For 10 crystals of two elements I calculated the mean nearest-neighbour distance, elastic constant C13 and elastic constant C11 with PET-OMat-S+D3(BJ), using UPET. The results are in the table below. Mean atomic masses are not from the calculations but from the formulas.

| crystal | mean nearest-neighbour distance (Å) | mean atomic mass (u) | C13 (GPa) | C11 (GPa) |
|---|---|---|---|---|
| In2S3 (P-3m1) | 2.581 | 65 | 18.3 | 114.3 |
| AlF3 (R-3c) | 1.818 | 21 | 30.3 | 106.8 |
| TaF5 (I4/m) | 1.911 | 46 | 3.8 | 18.4 |
| SiSe2 (CdI2 type) | 2.465 | 62 | 22.3 | 141.6 |
| CO2 (P4_12_12) | 1.379 | 15 | 48.9 | 353.2 |
| NbF5 (I4/m) | 1.923 | 31 | 2.9 | 15.2 |
| Sn3N4 (P6_3/m) | 2.038 | 59 | 68.5 | 148.2 |
| MgBr2 (CdI2 type) | 2.673 | 61 | 9.8 | 67.0 |
| InN (wurtzite) | 2.169 | 64 | 84.0 | 211.0 |
| PF5 (I4/m) | 1.620 | 21 | 4.5 | 15.5 |

On the whole, elastic constant C11 rises with elastic constant C13 in this table, with some exceptions. AlF3 does not fit the trend. Compared with In2S3, its elastic constant C13 is higher (30.3 GPa against 18.3 GPa), while its elastic constant C11 is lower (106.8 GPa against 114.3 GPa).